### Calculated density and density of states near the Fermi level for crystals that contain hafnium

For each of 8 crystals that contain hafnium, the following table gives the density and density of states near the Fermi level as calculated with TPSS in VASP.

| crystal | density (g/cm³) | DOS within 0.2 eV of the Fermi level (states/eV per atom) |
|---|---|---|
| HfB2 (P6/mmm) | 11.28 | 0.102 |
| ZrHfC2 (P4/mmm) | 9.55 | 0.140 |
| Hf4CN3 (Pm-3m) | 13.50 | 0.257 |
| HfN (rock salt) | 13.79 | 0.306 |
| ZrHf2AsC (R3m) | 10.05 | 0.534 |
| ZrHfB2 (P4/mmm) | 8.45 | 0.570 |
| HfN (wurtzite) | 10.84 | 0.694 |
| CeHf (R-3m) | 10.92 | 2.379 |

Comparing the density with the density of states near the Fermi level across the table reveals no systematic trend.